## Comparing formation energy, effective electron mass, minimum direct gap and effective hole mass among crystals of space group I4/mmm

For 7 crystals of space group I4/mmm, we collect here the formation energy, effective electron mass, minimum direct gap and effective hole mass as calculated with PBEsol using VASP.

| crystal | formation energy (eV/atom) | electron mass (mₑ) | minimum direct gap (eV) | hole mass (mₑ) |
|---|---|---|---|---|
| Cs2AgAuCl6 | -1.1491 | 0.27 | 0.57 | 0.324 |
| Sr2ZnH6 | -0.4203 | 0.41 | 2.48 | 0.246 |
| Ta2PbBi2O9 | -2.1419 | 0.44 | 2.69 | 0.838 |
| Cs2CdCl4 | -1.6898 | 0.49 | 3.60 | 0.755 |
| In2CdF4 | -1.7622 | 0.50 | 2.56 | 2.452 |
| Ba3Zr2O7 | -3.2740 | 0.51 | 3.22 | 1.348 |
| Ti2Pb3O7 | -2.1621 | 0.65 | 1.77 | 0.440 |

The highest formation energy in the table belongs to Sr2ZnH6 (-0.4203 eV/atom), and the lowest to Ba3Zr2O7 (-3.2740 eV/atom). In this set the formation energy and the effective electron mass pull in opposite directions: where the formation energy is higher, the effective electron mass is mostly smaller. Still, there are departures from the trend, such as Sr2ZnH6 and Cs2AgAuCl6. Here Sr2ZnH6 has the higher formation energy, at -0.4203 eV/atom against -1.1491 eV/atom, while its effective electron mass is larger, at 0.41 mₑ against 0.27 mₑ. Although Ta2PbBi2O9 and Ti2Pb3O7 are almost identical in formation energy (-2.1419 eV/atom versus -2.1621 eV/atom), they differ noticeably in effective electron mass (0.44 mₑ versus 0.65 mₑ).